# Crystals that contain calcium: mean nearest-neighbour distance, maximum zone-centre phonon frequency without LO shift and minimum optical phonon frequency

Below you will find 11 crystals that contain calcium with their mean nearest-neighbour distance, maximum zone-centre phonon frequency without LO shift and minimum optical phonon frequency, all of them computed with PBE in VASP.

| crystal | structure | mean nearest-neighbour distance (Å) | max. phonon at Γ, no LO shift (cm⁻¹) | min. optical phonon at Γ (cm⁻¹) |
|---|---|---|---|---|
| BaCaHf2O6 | P4/mmm | 2.24 | 788.45 | −125.51 |
| CaZrAl2O6 | R32 | 1.95 | 758.21 | −198.63 |
| CaSO4 | F-43m | 1.60 | 1057.75 | −34.24 |
| Ca3ZnO4 | R-3m | 2.34 | 524.88 | 66.83 |
| CaInAu2 | Heusler | 3.06 | 184.29 | 53.87 |
| CaGa2As2 | R-3m | 2.61 | 263.74 | 69.40 |
| Ca2TaAlO6 | P4/mmm | 2.05 | 790.33 | −72.72 |
| Ca2SeS | P-6m2 | 2.85 | 220.37 | 99.58 |
| CaBi2O4 | Cmcm | 2.37 | 487.36 | −97.47 |
| Ca3PN | Pm-3m | 2.56 | 370.42 | 91.31 |
| Ca4Bi2O | I4/mmm | 2.73 | 296.10 | 33.78 |

As a rule, a higher maximum zone-centre phonon frequency without LO shift goes with a smaller mean nearest-neighbour distance in this table, with some exceptions. This does not hold for BaCaHf2O6 and CaZrAl2O6. Although BaCaHf2O6 has a higher maximum zone-centre phonon frequency without LO shift, 788.45 cm⁻¹ against 758.21 cm⁻¹, its mean nearest-neighbour distance of 2.24 Å is larger than the 1.95 Å of CaZrAl2O6. The mean nearest-neighbour distance ranges from 1.60 Å for CaSO4 to 3.06 Å for CaInAu2. To read the phonon table: negative frequencies are imaginary frequencies. When one appears, the structure cannot be stable in this form.